Take 9 crystals of two elements. Their density of states near the Fermi level and Fermi velocity were worked out with r2SCAN in VASP, and that is what the table shows. Before any of this, the structures had been relaxed with a different method, PBE. The mean atomic mass is just the formula worked out, not something the calculations produce.

| crystal | structure | mean atomic mass (u) | DOS within 0.2 eV of the Fermi level (states/eV per atom) | mean Fermi velocity (×10⁵ m/s) |
|---|---|---|---|---|
| LaY | NiAs type | 113.91 | 1.4 | 2.8 |
| TiCu | P4/nmm | 55.71 | 0.6 | 3.8 |
| Sr3In | Fm-3m | 94.42 | 0.7 | 4.0 |
| AgW2 | CdI2 type | 158.52 | 0.8 | 4.4 |
| TiMo | Cmmm | 71.91 | 1.2 | 4.5 |
| CdSb | wurtzite | 117.09 | 0.5 | 7.4 |
| TaW3 | P2/m | 183.12 | 0.3 | 7.7 |
| Li2Zn | I4/mmm | 26.42 | 0.4 | 8.4 |
| LiCd | Fd-3m | 59.67 | 0.3 | 10.7 |

If you sort by density of states near the Fermi level, the Fermi velocities tend to drop as you go, so a higher density of states near the Fermi level mostly goes with a lower Fermi velocity. The tendency does not hold for every pair. TiMo has the higher density of states near the Fermi level (1.2 states/eV per atom against 0.6 states/eV per atom for TiCu), yet its Fermi velocity of 4.5 ×10⁵ m/s is higher than that of TiCu, at 3.8 ×10⁵ m/s.